Here are the minimum direct gap, electron affinity and ionisation energy of 6 films with (100) faces. None of these values is taken from experiment: each comes from my own revPBE calculation in SIESTA 5.4.2.

| crystal | crystal structure | film | minimum direct gap (eV) | electron affinity (eV) | ionisation energy (eV) |
|---|---|---|---|---|---|
| HfO2(100) | P4_2/nmc | 7.2 Å | 3.94 | 1.909 | 5.798 |
| YTaO4(100) | I-4m2 | 8.0 Å | 3.92 | 2.695 | 6.210 |
| TiO2(100) | C2/m | 11.7 Å | 2.92 | 4.518 | 7.276 |
| Nb2O5(100) | C2/m | 12.9 Å | 2.17 | 4.146 | 5.525 |
| Si3Sn(100) | Pmma | 7.9 Å, H-capped | 1.06 | 3.580 | 4.643 |
| CdBiS2Br(100) | C2/m | 13.2 Å | 0.92 | 4.061 | 4.883 |

I find the largest minimum direct gap for HfO2(100) (3.94 eV) and the smallest for CdBiS2Br(100) (0.92 eV). Crystals with a larger minimum direct gap mostly have a higher ionisation energy as well. I note an exception in HfO2(100) and TiO2(100): HfO2(100) has the larger minimum direct gap (3.94 eV, against 2.92 eV for TiO2(100)), while its ionisation energy of 5.798 eV is lower than the 7.276 eV of TiO2(100).